### Results for crystals that contain yttrium: band gaps

This section reports band gaps of 14 crystals that contain yttrium, computed with PBEsol in FLEUR. The input structures were relaxed with r2SCAN prior to this work. Unlike the other columns, the mean atomic mass is obtained from the formula and not computed.

\begin{tabular}{lrrr}
\hline
crystal & structure & band gap (eV) & mean atomic mass (u) \\
\hline
YOF & R-3m & 4.921 & 41.3 \\
LuYO3 & P3m1 & 4.005 & 62.4 \\
YNbO4 & I4\_1/a & 3.868 & 41.0 \\
Y2Al3InN6 & C2/m & 1.366 & 38.1 \\
Y3InN4 & R-3m & 0.853 & 54.7 \\
Y2Sc3InN6 & C2/m & 0.527 & 42.6 \\
Y6ScInN8 & P2/m & 0.431 & 50.3 \\
YSc2InN4 & P4mm & 0.345 & 43.7 \\
YRu2 & P6\_3/mmc & 0.000 & 97.0 \\
LaYN2 & P4/mmm & 0.000 & 64.0 \\
Y3Zn2Au & P4/mmm & 0.000 & 99.1 \\
YGaAs2 & P-4m2 & 0.000 & 77.1 \\
LuY & P-6m2 & 0.000 & 131.9 \\
YBi & rock salt & 0.000 & 148.9 \\
\hline
\end{tabular}

For the 3 crystals in the table that contain oxygen, the band gap averages 4.265 eV. The remaining crystals average 0.320 eV. The mean atomic mass and the band gap broadly move in opposite directions: a higher mean atomic mass usually comes with a smaller band gap. The tendency does not hold for LuYO3 compared with Y2Sc3InN6. With a higher mean atomic mass (62.4 u, against 42.6 u for Y2Sc3InN6), LuYO3 has a larger band gap, 4.005 eV against 0.527 eV. Band gaps calculated with PBEsol tend to be smaller than measured band gaps.